### Lattice parameter a and band gap for a set of crystals of space group P4/mmm that contain fluorine

Calculations with MS2 in GPAW gave the lattice parameter a and band gap of the 7 crystals of space group P4/mmm that contain fluorine in this table.

| crystal | a (Å) | band gap (eV) |
|---|---|---|
| SbHF2 | 4.36 | 0.0 |
| InHF2 | 4.20 | 1.5 |
| ScHF2 | 4.03 | 3.8 |
| HfTeF2 | 4.14 | 0.2 |
| YHF2 | 4.33 | 4.7 |
| NbSF2 | 4.06 | 0.0 |
| GaHF2 | 3.88 | 1.6 |

Here the band gap does not follow the lattice parameter a in any clear pattern. The largest lattice parameter a belongs to SbHF2, at 4.36 Å, and the smallest lattice parameter a to GaHF2, at 3.88 Å.